Calculated values of the density of states near the Fermi level and distance to the site's neighbours are reported here for 9 point defects in crystals that contain carbon. All calculations were carried out in VASP at the PBEsol level.

| crystal | crystal structure | defect | DOS within 0.4 eV of the Fermi level (states/eV per atom) | mean distance to neighbours (Å) |
|---|---|---|---|---|
| ZrTa2C3 | C2/m | 12.5% W | 0.32 | 2.2355 |
| MoSiC2 | P-4m2 | 12.5% B | 0.54 | 2.0753 |
| Zr3Ta4C7 | C2/m | 4.76% P | 0.29 | 2.4373 |
| Ti2CN | R-3m | 25% O | 0.34 | 2.1762 |
| HfTi2CN2 | P-3m1 | Mo-doped, cell of 24 atoms | 0.31 | 2.1982 |
| Hf3CN2 | P-3m1 | S-doped, cell of 24 atoms | 0.26 | 2.4437 |
| Zr3CN2 | I4/mmm | 25% O | 0.28 | 2.3203 |
| TaMoC2 | Imm2 | 25% W | 0.44 | 2.1913 |
| Zr4Al2CN | P-3m1 | Ti-doped, cell of 32 atoms | 0.39 | 2.1267 |

The highest density of states near the Fermi level in the table is found for MoSiC2 with 12.5% B (0.54 states/eV per atom), the lowest for S-doped Hf3CN2 (0.26 states/eV per atom). Crystals with a higher density of states near the Fermi level tend to have a smaller distance to the site's neighbours.

One exception is given by ZrTa2C3 with 12.5% W, whose density of states near the Fermi level (0.32 states/eV per atom) is higher than that of Mo-doped HfTi2CN2 (0.31 states/eV per atom) while its distance to the site's neighbours (2.2355 Å) is larger than that of Mo-doped HfTi2CN2 (2.1982 Å). The 5 crystals that contain nitrogen have a mean density of states near the Fermi level of 0.32 states/eV per atom. For the others, the mean is 0.40 states/eV per atom.